Table of minimum direct gap and surface energy for films with (010) faces

This section reports the minimum direct gap and surface energy of 11 films with (010) faces. The values were calculated with SIESTA 5.4.2, using PBE.

```
crystal,crystal structure,film,minimum direct gap (eV),surface energy (J/m²)
CaH2(010),Pnma,3.5 Å,3.78,0.6
Mg2Cd3Te4Se(010),Cm,6.9 Å,1.99,0.3
Ga4SbAs2P(010),Cm,10.3 Å,0.88,0.5
Bi2Sb2Te3Se3(010),Cm,4.2 Å,1.54,0.2
ZrO2(010),P2_1/c,7.9 Å,2.41,2.3
Al2B2PN3(010),Cm,4.0 Å,0.77,1.2
SiO2(010),Pna2_1,7.1 Å,3.70,1.9
YAl3N4(010),Cm,4.9 Å,1.61,1.5
YScInN3(010),Imm2,7.1 Å,1.36,1.0
SiGeO4(010),P2_1/c,8.7 Å,2.66,0.9
LuSc2N3(010),Immm,4.6 Å,0.42,1.2
```

The smallest minimum direct gap was calculated for LuSc2N3(010), 0.42 eV, whereas CaH2(010) reaches the largest minimum direct gap in the set, 3.78 eV. For the crystals listed here, the surface energy and the minimum direct gap appear to be unrelated. Separating the 4 crystals that contain nitrogen from the others gives mean minimum direct gaps of 1.04 eV and 2.42 eV, respectively.